**Calculated minimum direct gaps of crystals of space group R-3m that contain oxygen**

Listed below are 7 crystals of space group R-3m that contain oxygen with their minimum direct gaps, as obtained from PBEsol calculations in GPAW 26.7.0. Structures: relaxed with r2SCAN prior to the calculations reported here. The mean atomic mass follows directly from the formula of each crystal and is not a result of the calculations.

```
crystal    mean atomic mass (u)  minimum direct gap (eV)
YAgO2                     57.19                      3.1
LaCuO2                    58.61                      2.4
Ca2HgB2O6                 36.21                      1.2
HgPb2B2O6                 66.60                      1.7
Sr2HgB2O6                 44.86                      1.4
Ba2HgB2O6                 53.90                      1.7
NaYO2                     35.97                      4.3
```

The largest minimum direct gap in the table belongs to NaYO2 (4.3 eV), the smallest minimum direct gap to Ca2HgB2O6 (1.2 eV). The data give no consistent trend of minimum direct gap with mean atomic mass. The 4 crystals that contain boron have a mean minimum direct gap of 1.5 eV, the remaining ones a mean of 3.3 eV. Going down the group, the minimum direct gap grows steadily: Ca2HgB2O6 1.2 eV, Sr2HgB2O6 1.4 eV, Ba2HgB2O6 1.7 eV.